## Results for the estimated Vickers hardnesses of crystals of space group Pmm2

Calculations with GFN1-xTB in tblite gave the estimated Vickers hardnesses for 19 crystals of space group Pmm2, which are tabulated below. The mean atomic mass was not a result of the calculations but followed from the chemical formula.

| crystal | estimated Vickers hardness (GPa) | mean atomic mass (u) |
|---|---|---|
| In2AsP | 2.8 | 83.9 |
| Al3In3AsP5 | 4.0 | 54.6 |
| Si3SnC4 | 17.8 | 31.4 |
| Al5GaAs5P | 4.5 | 50.9 |
| In4As3P | 2.3 | 89.4 |
| Al5BAs6 | 4.8 | 49.6 |
| Al3Ga3As5N | 4.3 | 56.6 |
| Al3BAs2P2 | 5.8 | 37.9 |
| B4SbAsP2 | 17.5 | 37.7 |
| Ga4SbAs3 | 4.1 | 78.2 |
| Al4As3N | 4.6 | 43.3 |
| Si3Ge3SnC | 5.8 | 54.1 |
| Al4As3P | 4.6 | 45.5 |
| Al3Ga3AsP5 | 5.1 | 43.3 |
| Al5InP6 | 4.8 | 36.3 |
| B4PN3 | 37.8 | 14.5 |
| GaAl3As4 | 4.3 | 56.3 |
| Al4AsP3 | 5.4 | 34.5 |
| Al5InAs4P2 | 3.9 | 50.9 |

The mean atomic mass tended to fall as the estimated Vickers hardness rose. The tendency did not hold for Si3Ge3SnC compared with Al4As3N: with a higher estimated Vickers hardness (5.8 GPa against 4.6 GPa), Si3Ge3SnC had a higher mean atomic mass, 54.1 u against 43.3 u. The highest estimated Vickers hardness in the table was found for B4PN3, at 37.8 GPa, and the lowest for In4As3P, at 2.3 GPa.